PBE0@PBE calculations in GPAW 26.7.0 give the electron affinity and band gap of the 10 films with (001) faces listed here. The structures were relaxed beforehand with PBEsol.

| crystal | crystal structure | film | electron affinity (eV) | band gap (eV) |
|---|---|---|---|---|
| CsBSe3(001) | P2_1/c | 8.9 Å | 2.2 | 3.433 |
| ZrO2(001) | P2_1/c | 7.8 Å | 2.2 | 6.545 |
| AgCl(001) | rock salt | 21.8 Å | 3.7 | 3.175 |
| Ir2SbAsS2(001) | P2_1 | 5.9 Å | 4.1 | 1.631 |
| Si2Ge(001) | C2/m | 10.0 Å, H-capped | 3.0 | 2.582 |
| RbCl(001) | rock salt | 16.3 Å | 0.6 | 6.828 |
| Si3Ge2(001) | C2/m | 16.0 Å, H-capped | 3.2 | 2.162 |
| SiGeO4(001) | P2_1/c | 4.7 Å | 3.0 | 7.027 |
| WPbO4(001) | I4_1/a | 9.0 Å | 3.1 | 5.081 |
| ZnO(001) | rock salt | 12.8 Å | 3.6 | 3.305 |

Electron affinity and band gap tend to move in opposite directions, a larger electron affinity mostly paired with a smaller band gap. AgCl(001) and Si3Ge2(001) run against this: AgCl(001) has the larger electron affinity (3.7 eV against 3.2 eV), yet its band gap is larger (3.175 eV against 2.162 eV).